### Crystals that contain scandium: mean nearest-neighbour distance, band gap and density

The mean nearest-neighbour distance, band gap and density of 9 crystals that contain scandium were obtained from PBEsol calculations run in SIESTA 5.4.2, and the results are tabulated here.

\begin{tabular}{lrrrr}
\hline
crystal & structure & mean nearest-neighbour distance (Å) & band gap (eV) & density (g/cm³) \\
\hline
ScInO3 & P3m1 & 2.12 & 2.01 & 5.85 \\
Sc4CdPb & P-6m2 & 2.95 & 0.00 & 6.16 \\
Na2ScBiSb & P4/nmm & 3.06 & 0.00 & 4.59 \\
ScBiO3 & P4mm & 2.06 & 1.21 & 7.09 \\
ScAl2In3N6 & Cm & 2.00 & 1.25 & 5.35 \\
Sc2InCuO4 & P-6m2 & 2.02 & 0.00 & 5.14 \\
ScAlAg2 & Heusler & 2.82 & 0.00 & 6.88 \\
ScCu2 & I4/mmm & 2.63 & 0.00 & 6.62 \\
ScPb2AsS6 & Fm-3m & 2.60 & 0.00 & 5.36 \\
\hline
\end{tabular}

In this set of crystals, the density gave no clear indication of the band gap. ScAl2In3N6 and ScPb2AsS6 had nearly the same density, 5.35 g/cm³ and 5.36 g/cm³, but clearly different band gaps, 1.25 eV and 0.00 eV.

Some of these crystals exist only on paper, and calculations of this kind could not show whether all of them can be made.